For 11 crystals of space group P4/mmm, the mean nearest-neighbour distance and elastic constant C44 were calculated with PET-OMat-S using UPET, and the results are given below.

```json
[
  {"crystal": "KScTi2O6", "mean nearest-neighbour distance (Å)": 2.08, "C44 (GPa)": 39.4},
  {"crystal": "BaZrFe2O6", "mean nearest-neighbour distance (Å)": 2.10, "C44 (GPa)": 31.2},
  {"crystal": "Y2CoAg", "mean nearest-neighbour distance (Å)": 2.98, "C44 (GPa)": 32.9},
  {"crystal": "NiCu2Ru", "mean nearest-neighbour distance (Å)": 2.54, "C44 (GPa)": 96.5},
  {"crystal": "Al2CuRu", "mean nearest-neighbour distance (Å)": 2.59, "C44 (GPa)": 99.2},
  {"crystal": "TiAlPt2", "mean nearest-neighbour distance (Å)": 2.69, "C44 (GPa)": 104.7},
  {"crystal": "NaAuCl2", "mean nearest-neighbour distance (Å)": 2.75, "C44 (GPa)": 7.8},
  {"crystal": "TiAl2W", "mean nearest-neighbour distance (Å)": 2.74, "C44 (GPa)": 93.0},
  {"crystal": "Ba2MnHgO4", "mean nearest-neighbour distance (Å)": 2.30, "C44 (GPa)": 9.2},
  {"crystal": "PdRuMo2", "mean nearest-neighbour distance (Å)": 2.59, "C44 (GPa)": 80.0},
  {"crystal": "CdSnSeO2", "mean nearest-neighbour distance (Å)": 2.33, "C44 (GPa)": 19.2}
]
```

No clear connection between the elastic constant C44 and the mean nearest-neighbour distance appears in these data. TiAlPt2 has the highest elastic constant C44, 104.7 GPa, while NaAuCl2 has the lowest, 7.8 GPa. Of the crystals, 3 contain aluminium. Their mean elastic constant C44 is 99.0 GPa, compared with 39.5 GPa for the remainder.